Phosphorus vacancies compared by defect formation energy, maximum shift of a host atom and density of states near the Fermi level

Here are 18 phosphorus vacancies with their defect formation energy, maximum shift of a host atom and density of states near the Fermi level, all calculated with PBE in the unnamed plane-wave code.

\begin{tabular}{lrrrrr}
\hline
crystal & crystal structure & defect & defect formation energy (eV) & max. shift of a host atom (Å) & DOS within 0.4 eV of the Fermi level (states/eV per atom) \\
\hline
TaNb3AsP3 & Cm & P vacancy (site 3 of 3), cell of 23 atoms & 4.30 & 0.045 & 0.43 \\
TaNb2P3 & P-6m2 & P vacancy (next to 3 Nb and 3 Ta), cell of 23 atoms & 4.20 & 0.050 & 0.41 \\
Nb4AsP3 & C2 & P vacancy (site 1 of 2), cell of 31 atoms & 4.29 & 0.054 & 0.41 \\
MoP & WC type & P vacancy, cell of 35 atoms & 3.01 & 0.054 & 0.53 \\
TaNbAsP & Imm2 & P vacancy, cell of 35 atoms & 4.39 & 0.058 & 0.33 \\
Nb2AsP & Imm2 & P vacancy, cell of 35 atoms & 4.30 & 0.059 & 0.40 \\
Ta2AsP & Imm2 & P vacancy, cell of 35 atoms & 4.43 & 0.061 & 0.30 \\
WP & Pnma & P vacancy, cell of 31 atoms & 3.03 & 0.098 & 0.52 \\
NiMoP2 & P6\_3/mmc & P vacancy, cell of 31 atoms & 2.13 & 0.108 & 0.41 \\
Zr2As3P & Pm & P vacancy (7-fold site), cell of 23 atoms & 2.48 & 0.112 & 0.32 \\
Hf2Si2PI & P4mm & P vacancy, cell of 23 atoms & 2.09 & 0.151 & 0.38 \\
Mn3P2 & C2/m & P vacancy (7-fold site), cell of 29 atoms & 2.68 & 0.218 & 0.89 \\
Ru2SbP & Pmn2\_1 & P vacancy, cell of 31 atoms & 3.18 & 0.232 & 0.71 \\
Mg4P2Se & P4/mmm & P vacancy, cell of 27 atoms & 0.14 & 0.237 & 0.24 \\
LaFe4P12 & Im-3 & P vacancy, cell of 33 atoms & 2.93 & 0.256 & 0.25 \\
NbPS & Immm & P vacancy, cell of 29 atoms & 1.40 & 0.266 & 0.50 \\
SnP3 & R-3m & P vacancy, cell of 31 atoms & 1.28 & 0.774 & 0.25 \\
Al3In3Sb2AsP3 & Pmm2 & P vacancy (next to 3 Al and 1 In), cell of 47 atoms & 2.62 & 2.467 & 0.16 \\
\hline
\end{tabular}

Crystals with a larger maximum shift of a host atom mostly have a lower defect formation energy, though not without exception. Against this tendency, the P vacancy in Ta2AsP has a larger maximum shift of a host atom than the P vacancy in TaNb2P3 (0.061 Å against 0.050 Å) and yet a higher defect formation energy (4.43 eV against 4.20 eV). The P vacancy in TaNb3AsP3 has the smallest maximum shift of a host atom, 0.045 Å, and the P vacancy in Al3In3Sb2AsP3 the largest, 2.467 Å.

The defect energies are for neutral defects, with atoms exchanged with the pure elements.